## Overview of band gap, surface energy and electron affinity in films with (100) faces that contain fluorine

The table lists the band gap, surface energy and electron affinity of 16 films with (100) faces that contain fluorine, calculated with PBEsol in Quantum ESPRESSO.

| crystal | crystal structure | film | band gap (eV) | surface energy (J/m²) | electron affinity (eV) |
|---|---|---|---|---|---|
| SrZnNF(100) | P4/nmm | 3.7 Å | 1.0 | 0.70 | 2.136 |
| BaCdAsF(100) | P4/nmm | 6.6 Å | 0.6 | 0.70 | 2.960 |
| YTeF(100) | P4/nmm | 12.2 Å | 0.8 | 0.67 | 3.703 |
| Cd2HgF6(100) | Immm | 5.8 Å | 2.0 | 0.55 | 5.179 |
| ZnPbPF(100) | P4/nmm | 7.9 Å | 1.2 | 0.51 | 3.527 |
| MgFeF4(100) | Cmmm | 6.7 Å | 0.2 | 0.49 | 5.318 |
| AlFeF5(100) | Immm | 3.6 Å | 0.4 | 0.49 | 4.742 |
| SrBrF(100) | P4/nmm | 10.5 Å | 4.3 | 0.48 | 1.556 |
| BaIF(100) | P4/nmm | 6.9 Å | 3.3 | 0.39 | 1.575 |
| PbClF(100) | P4/nmm | 10.2 Å | 3.4 | 0.35 | 2.927 |
| PbBrF(100) | P4/nmm | 10.4 Å | 2.8 | 0.31 | 3.324 |
| Li2AgF6(100) | P4_2/mnm | 9.5 Å | 0.3 | 0.30 | 8.513 |
| KHF2(100) | I4/mcm | 8.4 Å | 6.8 | 0.24 | 1.415 |
| CsHF2(100) | I4/mcm | 6.1 Å | 6.4 | 0.16 | 1.208 |
| LiSbBr2F2(100) | Pmn2_1 | 3.9 Å | 3.0 | 0.09 | 3.776 |
| CsScF4(100) | I-4m2 | 16.2 Å | 5.6 | -0.07 | 2.397 |

The band gap ranges from 0.2 eV for MgFeF4(100) to 6.8 eV for KHF2(100). Crystals with a larger band gap tend to have a smaller electron affinity, though not without exception. One exception is Cd2HgF6(100) compared with BaCdAsF(100). Its band gap of 2.0 eV exceeds the 0.6 eV of BaCdAsF(100), while its electron affinity of 5.179 eV is larger than the 2.960 eV of BaCdAsF(100).